### Minimum optical phonon frequency, bulk modulus and mean nearest-neighbour distance calculated for crystals that contain selenium

Calculated values of minimum optical phonon frequency, bulk modulus and mean nearest-neighbour distance are given below for 9 crystals that contain selenium. All were obtained with PET-OMat-S using UPET.

| crystal | structure | min. optical phonon at Γ (cm⁻¹) | bulk modulus (GPa) | mean nearest-neighbour distance (Å) |
|---|---|---|---|---|
| Ca3SeC | Pm-3m | -30.70 | 49.14 | 2.68 |
| Sc2AgAsSe2 | I-4m2 | 26.32 | 48.44 | 2.62 |
| Zn3Te2Se | P3m1 | 34.79 | 44.72 | 2.58 |
| Be4CdSe5 | I-4m2 | 50.38 | 65.51 | 2.30 |
| MgMnTeSe | Pmm2 | 56.80 | 40.97 | 2.62 |
| La4Se3S | Pm-3m | 60.80 | 67.35 | 3.03 |
| Zn4TeSe3 | P-43m | 63.49 | 51.42 | 2.52 |
| Al2Cu2SeS3 | C2 | 67.15 | 77.05 | 2.30 |
| NiSeS | P2_1/c | 84.93 | 87.38 | 2.30 |

The bulk modulus is mostly higher where the minimum optical phonon frequency is higher. Against this trend, the bulk modulus of MgMnTeSe (40.97 GPa) is lower than that of Ca3SeC (49.14 GPa), even though the minimum optical phonon frequency of MgMnTeSe (56.80 cm⁻¹) is higher than that of Ca3SeC (-30.70 cm⁻¹). The highest bulk modulus in the table is found for NiSeS (87.38 GPa), the lowest for MgMnTeSe (40.97 GPa). The mean bulk modulus amounts to 77.26 GPa among the 3 crystals that contain sulfur and to 50.03 GPa among the rest. Imaginary phonon frequencies are listed in the table as negative numbers. Where one appears, the structure is taken to be unstable in the form given.